For each of 13 crystals that contain silicon, the table gives Debye temperature, elastic constant C11, maximum zone-centre phonon frequency without LO shift and longitudinal speed of sound. These are SevenNet-l3i5 results obtained with SevenNet 0.13.0.

```
crystal                elastic Debye temperature (K)  C11 (GPa)  max. phonon at Γ, no LO shift (cm⁻¹)  longitudinal speed of sound (km/s)
Hf3Si3N8 (R3)                                  446.8        239                                   851                               5.787
Ti2SiN (R3m)                                   613.8        285                                   480                               8.004
TaCoSi (half-Heusler)                          246.7        227                                   312                               4.689
TiNiSi (half-Heusler)                          449.3        255                                   312                               7.093
Si3Sn (P-4m2)                                  353.1        113                                   433                               5.489
Ta6AlSi (Pm-3)                                 288.7        305                                   297                               4.402
CoPt2Si6 (P-3m1)                               223.1        177                                   387                               4.739
SiSn2Pb (R3m)                                  149.7         57                                   296                               3.167
SiGePb2O8 (I-4)                                276.5        214                                   807                               4.304
NaYSi2O6 (P4/mmm)                              799.7        325                                   879                               8.948
Hf2SiSnO8 (I-4m2)                              446.7        331                                   912                               6.314
NiIrSi4 (R-3m)                                 202.8        155                                   295                               4.821
Si7Sn5 (P3m1)                                  281.7         93                                   411                               4.748
```

Hf2SiSnO8 has the highest maximum zone-centre phonon frequency without LO shift in the table (912 cm⁻¹), NiIrSi4 the lowest (295 cm⁻¹). The table shows a tendency toward a higher maximum zone-centre phonon frequency without LO shift in crystals with a higher Debye temperature. One exception: TiNiSi, with Debye temperature 449.3 K, has a maximum zone-centre phonon frequency without LO shift of 312 cm⁻¹, while SiGePb2O8, with Debye temperature 276.5 K, has 807 cm⁻¹. So TiNiSi has the higher Debye temperature but its maximum zone-centre phonon frequency without LO shift is lower. Ti2SiN and Hf2SiSnO8 form another exception: Ti2SiN has the higher Debye temperature (613.8 K against 446.7 K), yet its maximum zone-centre phonon frequency without LO shift is lower (480 cm⁻¹ against 912 cm⁻¹). The 3 crystals that contain oxygen have a mean maximum zone-centre phonon frequency without LO shift of 866 cm⁻¹, the others one of 407 cm⁻¹.